## Elastic constant C11, Poisson's ratio and elastic constant C12 computed for crystals of space group R-3m that contain tellurium

The following table gives calculated elastic constant C11, Poisson's ratio and elastic constant C12 for 17 crystals of space group R-3m that contain tellurium. The calculations used PET-MAD-S 1.6 and were carried out with UPET 0.3.1.

```json
[
  {"crystal": "CdPbTe2", "C11 (GPa)": 65.4, "Poisson's ratio": 0.3200, "C12 (GPa)": 34},
  {"crystal": "In2TeS", "C11 (GPa)": 74.2, "Poisson's ratio": 0.3157, "C12 (GPa)": 37},
  {"crystal": "Sc2GeTe", "C11 (GPa)": 123.7, "Poisson's ratio": 0.1915, "C12 (GPa)": 25},
  {"crystal": "Ga2TeS", "C11 (GPa)": 89.6, "Poisson's ratio": 0.3300, "C12 (GPa)": 46},
  {"crystal": "In2TeSe", "C11 (GPa)": 69.0, "Poisson's ratio": 0.3247, "C12 (GPa)": 33},
  {"crystal": "GeSn4Te5", "C11 (GPa)": 67.9, "Poisson's ratio": 0.2536, "C12 (GPa)": 17},
  {"crystal": "Zn2TeSe", "C11 (GPa)": 112.2, "Poisson's ratio": 0.2856, "C12 (GPa)": 47},
  {"crystal": "SnPb6Te7", "C11 (GPa)": 65.0, "Poisson's ratio": 0.2750, "C12 (GPa)": 18},
  {"crystal": "ScInTe2", "C11 (GPa)": 67.4, "Poisson's ratio": 0.2137, "C12 (GPa)": 16},
  {"crystal": "LiSbTe2", "C11 (GPa)": 61.7, "Poisson's ratio": 0.2290, "C12 (GPa)": 17},
  {"crystal": "Ni3Sn2Te2", "C11 (GPa)": 103.2, "Poisson's ratio": 0.3341, "C12 (GPa)": 55},
  {"crystal": "Mg5Te3Se2", "C11 (GPa)": 99.1, "Poisson's ratio": 0.2256, "C12 (GPa)": 29},
  {"crystal": "HgGeTe2", "C11 (GPa)": 78.5, "Poisson's ratio": 0.3587, "C12 (GPa)": 35},
  {"crystal": "InCuTe2", "C11 (GPa)": 77.8, "Poisson's ratio": 0.3512, "C12 (GPa)": 51},
  {"crystal": "KScTe2", "C11 (GPa)": 58.2, "Poisson's ratio": 0.1181, "C12 (GPa)": 9},
  {"crystal": "KLaTe2", "C11 (GPa)": 49.8, "Poisson's ratio": 0.2370, "C12 (GPa)": 13},
  {"crystal": "Pb5Te2S3", "C11 (GPa)": 79.6, "Poisson's ratio": 0.2857, "C12 (GPa)": 28}
]
```

Crystals with a higher Poisson's ratio tend to have a higher elastic constant C12 as well, although the relation is not strict. The tendency does not hold for In2TeSe and Zn2TeSe. Although the Poisson's ratio of In2TeSe is higher (0.3247 compared with 0.2856), its elastic constant C12, 33 GPa, is lower than that of Zn2TeSe, 47 GPa. Zn2TeSe and Pb5Te2S3 differ little in the Poisson's ratio, at 0.2856 and 0.2857, but their elastic constant C12, 47 GPa and 28 GPa, is distinctly different. Separating the 3 crystals that contain scandium from the others gives mean values of the Poisson's ratio of 0.1744 and 0.2947, respectively.